# Elastic constant C12 and volume per atom of crystals of three elements

For 19 crystals of three elements we calculated the elastic constant C12 and volume per atom with SevenNet-0, using SevenNet. The results are collected in the table below.

```
crystal,structure,C12 (GPa),volume per atom (Å³)
Ru8SiGe3,P-6m2,305,14.05
Ta2VN3,P-6,235,11.01
Co4NiGe,P-6m2,178,11.29
Co2PtSi6,P-3m1,154,13.98
Si3Ge3N8,R3,142,10.61
TiGeO3,cubic perovskite,131,11.67
MnHgO3,cubic perovskite,109,11.34
NbGa10Mo,R-3,75,16.50
ZnGeAs2,I-42d,52,23.54
VMnBi2,P-3m1,46,23.02
Li4FeF7,F-43m,43,12.57
Si2Ge3Sn,I-4m2,42,24.10
KVS2,R3m,40,20.84
Zn3CdTe4,P-43m,35,31.14
SrCa6Sn,P4/mmm,16,38.26
TiSnF6,Fm-3m,16,19.91
Ca3GeP,Pm-3m,14,31.19
NaPF6,R-3,8,13.70
Ge4Te3Se,Pm-3m,8,26.17
```

Of the crystals listed, SrCa6Sn has the largest volume per atom (38.26 Å³) and Si3Ge3N8 has the smallest volume per atom (10.61 Å³). In most rows, a larger volume per atom is paired with a lower elastic constant C12. Treat this as a tendency, not a rule. When ZnGeAs2 and NaPF6 are compared, the tendency is reversed: ZnGeAs2 has the larger volume per atom, 23.54 Å³ against 13.70 Å³, yet its elastic constant C12 is higher, 52 GPa against 8 GPa. Group the rows into the 3 crystals that contain tin and the rest. The first group has a mean volume per atom of 27.42 Å³, the second a mean of 17.66 Å³. With almost equal volume per atom, 14.05 Å³ for Ru8SiGe3 and 13.98 Å³ for Co2PtSi6, the two crystals still differ clearly in elastic constant C12, at 305 GPa and 154 GPa.